## A table of electron affinity and mean nearest-neighbour distance for films that contain cobalt

For each of 7 films that contain cobalt, the table shows the electron affinity and mean nearest-neighbour distance. These are calculated values (PBE, VASP 6.6.1).

```
crystal        crystal structure                    film  electron affinity (eV)  mean nearest-neighbour distance (Å)
ScCoTe(110)         half-Heusler                   4.3 Å                    3.25                               2.3664
TiCoSb(110)         half-Heusler                   6.2 Å                    4.18                               2.4634
CoSbS(001)                 P2_13                  11.7 Å                    4.54                               2.3192
CoMoSi(110)                    –  8 Å, Co at the surface                    4.70                               2.3218
Co2PBr(11-20)              P-6m2                   4.9 Å                    5.23                               2.1910
CoSbO4(100)                I-4m2                   3.9 Å                    6.02                               1.9052
LiCoF4(010)               P2_1/c                   4.8 Å                    7.50                               1.8429
```

Crystals with a larger mean nearest-neighbour distance tend to have a smaller electron affinity. The tendency does not hold for TiCoSb(110) and ScCoTe(110). With 2.4634 Å, TiCoSb(110) has a larger mean nearest-neighbour distance than ScCoTe(110) (2.3664 Å), while its electron affinity, 4.18 eV, is larger than that of ScCoTe(110) (3.25 eV). The range of mean nearest-neighbour distance runs from 1.8429 Å for LiCoF4(010) up to 2.4634 Å for TiCoSb(110).